Computed elastic constant C12, maximum zone-centre phonon frequency without LO shift and Debye temperature for crystals of three elements

For 14 crystals of three elements, the table gives the elastic constant C12, maximum zone-centre phonon frequency without LO shift and Debye temperature, all calculated in MACE 0.3.16 at the MACE-MPA-0 level.

\begin{tabular}{lrrrr}
\hline
crystal & structure & C12 (GPa) & max. phonon at Γ, no LO shift (cm⁻¹) & elastic Debye temperature (K) \\
\hline
Sc4AlN5 & R-3m & 117.32 & 669.8 & 886.95 \\
ScFeO3 & R32 & 145.20 & 596.0 & 588.26 \\
YTaN2 & P6\_3/mmc & 187.61 & 590.6 & 557.74 \\
AlIn4N5 & R-3m & 139.35 & 584.0 & 516.38 \\
Ca2Zn3O5 & R3m & 77.11 & 544.4 & 301.20 \\
Hf2BO & R-3m & 110.10 & 506.4 & 370.21 \\
GdYO2 & R3m & 77.33 & 335.8 & 278.84 \\
LaAl7Au3 & R-3c & 81.45 & 326.8 & 335.58 \\
MgZn5Se6 & P3m1 & 43.02 & 301.8 & 259.87 \\
SrAlSn & P6\_3/mmc & 33.97 & 271.0 & 270.43 \\
FeCoPd & P-3m1 & 120.88 & 226.6 & 374.28 \\
Zr2ZnPt & P4mm & 105.68 & 188.5 & 251.07 \\
V6NiCu & Pm-3 & 88.87 & 178.1 & 406.27 \\
Ge4Te3Se & P4/mmm & 56.30 & 155.6 & 255.17 \\
\hline
\end{tabular}

The elastic constant C12 ranges from 33.97 GPa for SrAlSn up to 187.61 GPa for YTaN2. In most cases, the crystals with a higher elastic constant C12 also show a higher Debye temperature. Zr2ZnPt doesn't follow this tendency: its elastic constant C12 is higher than that of Ca2Zn3O5 (105.68 GPa against 77.11 GPa), yet its Debye temperature is lower (251.07 K against 301.20 K). On average, the elastic constant C12 is 148.09 GPa for the 3 crystals that contain nitrogen and 85.45 GPa for the rest.